The table below lists the defect formation energy and maximum gap near the Fermi level of 14 point defects in crystals that contain gallium, all calculated with PBE in Quantum ESPRESSO.

| crystal | crystal structure | defect | defect formation energy (eV) | max. gap near the Fermi level (eV) |
|---|---|---|---|---|
| Zn3AlGaO6 | R3m | O vacancy (site 6 of 6), cell of 32 atoms | 4.26 | 1.54 |
| AlGaCu2S4 | I-4 | Al vacancy, cell of 31 atoms | 3.82 | 1.31 |
| Al4GaAs5 | R3m | H interstitial, cell of 31 atoms | 1.71 | 1.06 |
| Al3Ga3P5N | Cm | P-on-Ga antisite (next to 2 N and 2 P), cell of 36 atoms | 1.53 | 0.61 |
| AlGaInN3 | P3m1 | N vacancy (next to 3 Al and 1 In), cell of 35 atoms | 3.96 | 0.99 |
| GaP | R-3m | Ga interstitial, cell of 29 atoms | 2.72 | 0.61 |
| GaB5As6 | Cm | Ga-on-B antisite (site 4 of 5), cell of 36 atoms | 0.51 | 0.42 |
| Al2Ga3InP6 | P3m1 | In-on-Ga antisite (site 2 of 3), cell of 36 atoms | 0.44 | 1.02 |
| Ga3InN4 | Amm2 | H interstitial, −0.5% biaxial strain in the (010) plane, cell of 33 atoms | 1.62 | 0.81 |
| Al2GaN3 | P3m1 | Al vacancy (site 2 of 4), cell of 47 atoms | 8.72 | 1.49 |
| AlGa2InO6 | Cm | O vacancy (next to 2 Al), cell of 29 atoms | 5.30 | 2.09 |
| Al3GaSb4 | Cm | Sb-on-Al antisite (site 3 of 3), cell of 32 atoms | 1.65 | 0.39 |
| CaGa2P2 | P6_3/mmc | H interstitial, cell of 31 atoms | 1.53 | 0.24 |
| AlGa2In3N6 | Cm | N vacancy (next to 1 Al, 2 Ga and 1 In), cell of 35 atoms | 2.61 | 1.24 |

At one end of the range sits the O vacancy in AlGa2InO6, whose maximum gap near the Fermi level is 2.09 eV, and at the other end sits the H interstitial in CaGa2P2, with 0.24 eV. The defect formation energy and the maximum gap near the Fermi level broadly rise together: a higher defect formation energy usually comes with a larger maximum gap near the Fermi level. A counterexample is the Sb-on-Al antisite in Al3GaSb4, whose defect formation energy (1.65 eV) is higher than that of the In-on-Ga antisite in Al2Ga3InP6 (0.44 eV) but whose maximum gap near the Fermi level (0.39 eV) is smaller than the value for the In-on-Ga antisite in Al2Ga3InP6 (1.02 eV). The comparison of the N vacancy in AlGaInN3 and the N vacancy in AlGa2In3N6 does not fit the tendency either, since the N vacancy in AlGaInN3 has the higher defect formation energy, 3.96 eV against 2.61 eV, while its maximum gap near the Fermi level is smaller, 0.99 eV against 1.24 eV for the N vacancy in AlGa2In3N6. The 10 crystals that contain aluminium have a mean maximum gap near the Fermi level of 1.17 eV, compared with 0.52 eV for the others.

The defects here carry no charge, and their energies assume exchange of atoms with the pure elements.